## Calculated work function, surface energy and net spin moment per atom for films that contain iron

All values in the table are calculated results: the work function, surface energy and net spin moment per atom of 6 films that contain iron, obtained with PBEsol in Quantum ESPRESSO 7.5.

| crystal | crystal structure | film | work function (eV) | surface energy (J/m²) | net moment per atom (μB) |
|---|---|---|---|---|---|
| NbFeO4(010) | Cmmm | 10.1 Å | 6.15 | 0.38 | 0.81 |
| FeCoO2(110) | P4/mmm | 6.3 Å | 3.93 | 0.77 | 1.74 |
| LiFeO2(11-20) | R-3m | 5.6 Å | 4.37 | 1.33 | 0.75 |
| Fe2PdRu(110) | P4/mmm | 6.3 Å | 4.90 | 2.19 | 1.90 |
| Fe2CoNi(110) | Pmmm | 6.1 Å | 5.02 | 2.52 | 1.93 |
| MnFeCo2(010) | Imm2 | 4.0 Å | 4.65 | 2.54 | 2.49 |

In general, the surface energy and the net spin moment per atom go up together, although not in every case. LiFeO2(11-20) and NbFeO4(010) depart from this pattern. The surface energy is higher for LiFeO2(11-20) (1.33 J/m²) than for NbFeO4(010) (0.38 J/m²), yet the net spin moment per atom of LiFeO2(11-20), at 0.75 μB, is smaller than the 0.81 μB found for NbFeO4(010).